We calculated the formation energies of 8 crystals that contain titanium with PBEsol, using GPAW 26.7.0. The results are collected in the table. We did not compute the mean atomic mass. It was obtained from the chemical formula.

```
crystal     structure  formation energy (eV/atom)  mean atomic mass (u)
TiTa             R-3m                      0.1510                114.41
Ti3Hg           Pm-3n                     −0.1933                 86.05
TiRh          WC type                     −0.4569                 75.39
HfTi7N8          P2/m                     −1.8897                 39.10
Ti5Mo2C3N4         Cm                     −1.1833                 37.38
ZrTi7N8          P2/m                     −1.8906                 33.65
Mg2ZrTiO6        Pmm2                     −2.8110                 28.37
TiO2           P6_222                     −2.9769                 26.62
```

TiTa came out with the highest formation energy, 0.1510 eV/atom, while TiO2 had the lowest formation energy, −2.9769 eV/atom. On the whole, the formation energy tended to be higher where the mean atomic mass was higher. HfTi7N8 and Ti5Mo2C3N4 went against the tendency. The mean atomic mass was higher for HfTi7N8 (39.10 u) than for Ti5Mo2C3N4 (37.38 u), while the formation energy of HfTi7N8 (−1.8897 eV/atom) was lower than that of Ti5Mo2C3N4 (−1.1833 eV/atom).